# Results for oxygen interstitials: defect formation energy and maximum shift of a host atom

Calculated with PET-MAD-S 1.6 in UPET, the defect formation energy and maximum shift of a host atom of 9 oxygen interstitials are collected in the table below.

| crystal | crystal structure | defect | defect formation energy (eV) | max. shift of a host atom (Å) |
|---|---|---|---|---|
| Ti2O | CdI2 type | O interstitial, cell of 28 atoms | 1.091 | 0.09 |
| MoO3 | Pnna | O interstitial, cell of 33 atoms | 4.376 | 0.70 |
| RuO2 | rutile | O interstitial, cell of 25 atoms | 5.069 | 0.62 |
| AgO | I4_1/a | O interstitial, cell of 33 atoms | 1.565 | 0.47 |
| TiO2 | Pbcn | O interstitial, cell of 25 atoms | 7.248 | 0.81 |
| CuO | P4_2/mmc | O interstitial, cell of 33 atoms | 3.140 | 0.69 |
| Ag3O4 | P2_1/c | O interstitial, cell of 29 atoms | 1.435 | 0.88 |
| MgO | rock salt | O interstitial, cell of 55 atoms | 8.653 | 0.69 |
| HfO2 | P2_1/c | O interstitial, cell of 25 atoms | 7.478 | 0.68 |

The largest maximum shift of a host atom in the table belongs to the O interstitial in Ag3O4 (0.88 Å), the smallest to the O interstitial in Ti2O (0.09 Å). There is no clear link between maximum shift of a host atom and defect formation energy among these crystals. For the O interstitial in MoO3, maximum shift of a host atom is 0.70 Å and defect formation energy is 4.376 eV. For the O interstitial in MgO, maximum shift of a host atom is nearly the same at 0.69 Å, while defect formation energy is clearly different at 8.653 eV. Here the defects carry no charge, and atoms are exchanged with the pure elements in computing their energies.